Using the unnamed code at the r2SCAN level, the density of states near the Fermi level, change in volume per atom, maximum atomic spin moment and distance to the site's neighbours were obtained for 9 point defects in crystals that contain iron. They are listed below.

```
crystal     crystal structure                      defect  DOS within 0.4 eV of the Fermi level (states/eV per atom)  change in volume (%)  max. spin moment of an atom (μB)  mean distance to neighbours (Å)
BaFeO3               P6_3/mmc  Cl-doped, cell of 30 atoms                                                       0.21                  4.42                             3.778                           2.3351
Fe2O3                    R-3c                     4.17% F                                                       0.29                 20.14                             4.059                           2.1813
FeCo2Si               Heusler  Ge-doped, cell of 32 atoms                                                       0.31                  0.75                             3.135                           2.4597
Al3FeCo4                Im-3m  Cr-doped, cell of 32 atoms                                                       0.40                  0.03                             2.885                           2.4564
MnFeNi6                 Fm-3m  Co-doped, cell of 32 atoms                                                       0.53                  0.00                             3.500                           2.4983
Fe2Ni3Pt3                Pmm2                    8.33% Pd                                                       0.59                 -0.15                             3.406                           2.6605
FePt3                  P4/mmm  Mn-doped, cell of 32 atoms                                                       0.70                  0.26                             4.226                           2.7664
Fe                        fcc  Al-doped, cell of 27 atoms                                                       0.81                 -0.15                             2.923                           2.5736
FeNi4Pd2Pt               P4mm  Al-doped, cell of 32 atoms                                                       0.84                 -0.75                             3.280                           2.6090
```

Crystals with a higher density of states near the Fermi level mostly have a smaller change in volume per atom. The tendency does not hold for Mn-doped FePt3 and Co-doped MnFeNi6. Although Mn-doped FePt3 has the higher density of states near the Fermi level of the two (0.70 states/eV per atom, 0.53 states/eV per atom), its change in volume per atom of 0.26 % is larger than the 0.00 % of Co-doped MnFeNi6. The extremes of change in volume per atom are Fe2O3 with 4.17% F with 20.14 % and Al-doped FeNi4Pd2Pt with -0.75 %.